### Mean nearest-neighbour distance, band gap and surface energy of films that contain mercury

The mean nearest-neighbour distance, band gap and surface energy of 7 films that contain mercury in this table come from PBEsol calculations in Quantum ESPRESSO.

| crystal | crystal structure | film | mean nearest-neighbour distance (Å) | band gap (eV) | surface energy (J/m²) |
|---|---|---|---|---|---|
| HgCdTe2(11-20) | P3m1 | 6.9 Å | 2.77 | 1.4 | 0.201 |
| Cd3Hg2Te5(100) | I-4m2 | 4.6 Å | 2.75 | 1.5 | 0.196 |
| HgGeSb2(11-20) | R3m | 9.0 Å | 2.66 | 0.0 | 0.327 |
| Cd2HgSe2S(100) | Imm2 | 8.5 Å | 2.54 | 1.0 | 0.300 |
| Cd3HgTe3Se(11-20) | R3m | 4.5 Å | 2.68 | 1.7 | 0.206 |
| CaHgSb(10-10) | P-62m | 13.8 Å | 3.02 | 0.0 | 0.360 |
| Cd3HgTe4(010) | Cm | 4.6 Å | 2.74 | 2.0 | 0.196 |

Split by whether they contain tellurium, the crystals give mean surface energy values of 0.200 J/m² (4 crystals) and 0.329 J/m² (the rest). The surface energy and the band gap tend to move in opposite directions: a higher surface energy mostly comes with a smaller band gap. An exception: Cd3HgTe3Se(11-20) has a higher surface energy than HgCdTe2(11-20) (0.206 J/m² against 0.201 J/m²), while its band gap is larger (1.7 eV against 1.4 eV).